Results for crystals that contain vanadium: minimum optical phonon frequency and entropy at 298 K

Using UPET, PET-OMAD-S calculations were carried out for 7 crystals that contain vanadium. The table holds their calculated minimum optical phonon frequency and entropy at 298 K. The mean atomic mass in the table was not a calculated result but followed from the formula.

| crystal | structure | mean atomic mass (u) | min. optical phonon at Γ (cm⁻¹) | entropy at 298 K (J/(K·mol of atoms)) |
|---|---|---|---|---|
| VPt | Pmma | 123 | 96 | 31.2 |
| VPd2 | Immm | 88 | 138 | 31.2 |
| V2Sn | I4/mmm | 74 | 180 | 29.6 |
| V2In | I4/mmm | 72 | 158 | 30.4 |
| VSiGe | I4mm | 51 | 219 | 23.9 |
| VSi2 | P6_222 | 36 | 165 | 18.8 |
| VN | WC type | 32 | 578 | 10.9 |

Crystals with a higher entropy at 298 K mostly had a higher mean atomic mass as well. Against this, V2In had a higher entropy at 298 K than V2Sn (30.4 J/(K·mol of atoms) and 29.6 J/(K·mol of atoms)), while its mean atomic mass was lower (72 u and 74 u).